Crystals that contain carbon compared by volume per atom, minimum optical phonon frequency and band gap

The table below lists the volume per atom, minimum optical phonon frequency and band gap of 7 crystals that contain carbon, calculated with optB88-vdW in VASP.

| crystal | volume per atom (Å³) | min. optical phonon at Γ (cm⁻¹) | band gap (eV) |
|---|---|---|---|
| V2CN (P-6m2) | 10.356 | 291 | 0.000 |
| SiC (wurtzite) | 10.513 | 261 | 2.447 |
| GeCO4 (I-4) | 11.134 | 201 | 4.135 |
| SnPbC2 (P-4m2) | 17.737 | 104 | 0.000 |
| Y3InC (Pm-3m) | 23.574 | 97 | 0.000 |
| K2PtC2 (P-3m1) | 23.609 | 58 | 0.981 |
| Se2C (rutile) | 30.064 | 31 | 2.044 |

The order by volume per atom is the exact reverse of the order by minimum optical phonon frequency for every crystal in the table. The highest minimum optical phonon frequency belongs to V2CN, and the lowest to Se2C.